## Surface energy, density of states near the Fermi level, work function and net spin moment per atom of films that contain manganese

This table gives calculated surface energy, density of states near the Fermi level, work function and net spin moment per atom for 7 films that contain manganese. The method is PBEsol, and the calculations were done in Quantum ESPRESSO.

```
crystal         crystal structure   film  surface energy (J/m²)  DOS within 0.2 eV of the Fermi level (states/eV per atom)  work function (eV)  net moment per atom (μB)
LaMn2Si2(101)              I4/mmm  7.4 Å                   1.84                                                      0.840               4.436                       0.9
MnGaNi2(100)               I4/mmm  5.6 Å                   2.10                                                      0.673               4.531                       1.1
MnCdTe2(11-20)              P-3m1  6.2 Å                   0.44                                                      0.407               4.814                       1.2
Mn3Ge(111)             Cu3Au type  4.1 Å                   1.95                                                      1.007               4.826                       0.7
Mn2AlW(110)               Heusler  4.1 Å                   2.80                                                      0.971               4.902                       0.7
NbMnP2(10-10)               P-3m1  8.5 Å                   1.79                                                      0.732               4.956                       0.6
MnBe3(111)             Cu3Au type  9.3 Å                   2.72                                                      0.453               5.335                       0.1
```

The net spin moment per atom is largest for MnCdTe2(11-20), at 1.2 μB, and smallest for MnBe3(111), at 0.1 μB. There is a broad trend in the table. A larger work function tends to go with a smaller net spin moment per atom, though not in every case. MnCdTe2(11-20) and LaMn2Si2(101) go against this. Although MnCdTe2(11-20) has the larger work function of the two (4.814 eV and 4.436 eV), its net spin moment per atom of 1.2 μB is larger than the 0.9 μB of LaMn2Si2(101).